The table below lists the mean nearest-neighbour distance, shear modulus and longitudinal speed of sound of 15 crystals of space group C2/m, all calculated with PET-OMat-S in UPET 0.3.1.

| crystal | mean nearest-neighbour distance (Å) | shear modulus (GPa) | longitudinal speed of sound (km/s) |
|---|---|---|---|
| Sn7TeSe6 | 3.03 | 21.39 | 3.466 |
| Li2IrO3 | 1.88 | 19.89 | 3.666 |
| V2Cu2O7 | 1.77 | 17.55 | 4.027 |
| Pt6SiGe3 | 2.58 | 54.29 | 4.101 |
| CoNi2Sn2S2 | 2.33 | 38.35 | 4.328 |
| La4Ga2N5 | 2.11 | 35.80 | 4.629 |
| Na3Li2Cl5 | 2.68 | 15.13 | 4.681 |
| SiSn | 2.50 | 34.40 | 4.743 |
| ZrHf4TiN6 | 2.23 | 135.75 | 6.149 |
| Ta5WC6 | 2.22 | 176.87 | 6.242 |
| CoNi4Si10 | 2.33 | 45.07 | 6.496 |
| ZrHf2MoC4 | 2.26 | 176.99 | 6.892 |
| Sc2AlIn2N5 | 2.19 | 110.57 | 7.359 |
| Ti2VWO8 | 1.98 | 89.27 | 7.550 |
| Ti5VN6 | 2.09 | 151.59 | 9.314 |

If we compare two crystals, the one with the higher shear modulus will in most cases also have the higher longitudinal speed of sound. One exception: Pt6SiGe3 has a higher shear modulus than SiSn (54.29 GPa against 34.40 GPa), while its longitudinal speed of sound is lower (4.101 km/s against 4.743 km/s). Ta5WC6 and Ti2VWO8 also go against the tendency. Although Ta5WC6 has the higher shear modulus (176.87 GPa compared with 89.27 GPa), its longitudinal speed of sound (6.242 km/s) is lower than that of Ti2VWO8 (7.550 km/s). The shear modulus is highest for ZrHf2MoC4, at 176.99 GPa, and lowest for Na3Li2Cl5, at 15.13 GPa.

It should be remembered that not all of these crystals are known to be makeable. Calculations of this kind cannot settle that, and some exist only on paper.